Results for crystals of three elements: volume per atom and minimum direct gap

The table lists the volume per atom and minimum direct gap of 11 crystals of three elements, calculated with PBE in SIESTA 5.4.2.

```
crystal,structure,volume per atom (Å³),minimum direct gap (eV)
Rb6Br4O,R-3c,38.5,1.582
Cd2TeSe,P-4m2,33.1,0.483
K2BrCl,P4/mmm,30.3,4.336
Ti2SnO6,C222,21.1,3.206
BaPO3,P2_1/c,17.9,5.278
LaInO3,R-3c,14.7,2.707
YInO3,R32,14.3,2.521
NaLuO2,R-3m,13.5,3.583
BiAsO4,I4_1/a,13.4,2.625
InOF,Fddd,13.4,1.190
PbTiO3,Amm2,13.0,2.568
```

Sorting by minimum direct gap gives no consistent order in volume per atom.